**Calculated degree of spin polarisation near the Fermi level and density for crystals of space group P4mm**

Calculations with PBEsol in VASP 6.6.1 give the degree of spin polarisation near the Fermi level and density shown here. The set holds 12 crystals of space group P4mm.

```
crystal,degree of spin polarisation (%),density (g/cm³)
SmYAu2Bi4,60,11.90
MnAlCoNi,32,7.19
Fe2Co3Ag3,55,9.69
Co3Pd3Pt2,37,13.88
Fe4CoNi3,42,8.84
Fe6CoNi2Pd,46,8.98
V2Mn2SiGe,45,6.82
MnNi4Pd2Pt,30,11.72
Fe3Cu5,43,8.89
Mn2Fe3Ni3Pd2,50,9.10
Al3CoPtRu,5,9.35
Y2CoNiO6,42,6.27
```

The highest density belongs to Co3Pd3Pt2 (13.88 g/cm³). The lowest density belongs to Y2CoNiO6 (6.27 g/cm³). Density and degree of spin polarisation near the Fermi level do not follow each other in any clear way in this set. Group the crystals by whether they contain platinum. There are 3 that do, with a mean density of 11.65 g/cm³. The others have a mean of 8.63 g/cm³. SmYAu2Bi4 and MnNi4Pd2Pt have nearly the same density, 11.90 g/cm³ and 11.72 g/cm³. Their degree of spin polarisation near the Fermi level differs clearly: 60 % against 30 %. These results say nothing about whether the crystals can all be made. Some are known only on paper.